Here we compare 11 crystals of space group R-3m by their elastic constant C11, elastic constant C12 and volume per atom. All values come from calculations with PBE+D3(BJ) in the unnamed plane-wave code.

```
crystal   C11 (GPa)  C12 (GPa)  volume per atom (Å³)
MnPbI4        34.00         13                  36.5
Sb2Te3        82.17         19                  31.5
Bi2Te2O       83.22         44                  26.8
Sb2Se3        93.45         25                  26.3
NaBiSe2       81.68         23                  26.1
InP          101.19         37                  25.7
NaAsSe2       99.52         23                  22.4
MgCl2         71.66         18                  22.2
GaS          106.98         29                  21.6
V2Mo2O11     165.68         74                  14.1
NiO2         302.55         68                  11.0
```

The volume per atom ranges from 11.0 Å³ for NiO2 to 36.5 Å³ for MnPbI4. Crystals with a higher elastic constant C11 mostly have a smaller volume per atom. Compare Sb2Se3 with MgCl2: the elastic constant C11 is 93.45 GPa for Sb2Se3 and 71.66 GPa for MgCl2, while the volume per atom is 26.3 Å³ and 22.2 Å³. So the crystal with the higher elastic constant C11 here has the larger volume per atom. On average, the volume per atom is 17.3 Å³ for the 3 crystals that contain oxygen and 26.5 Å³ for the rest.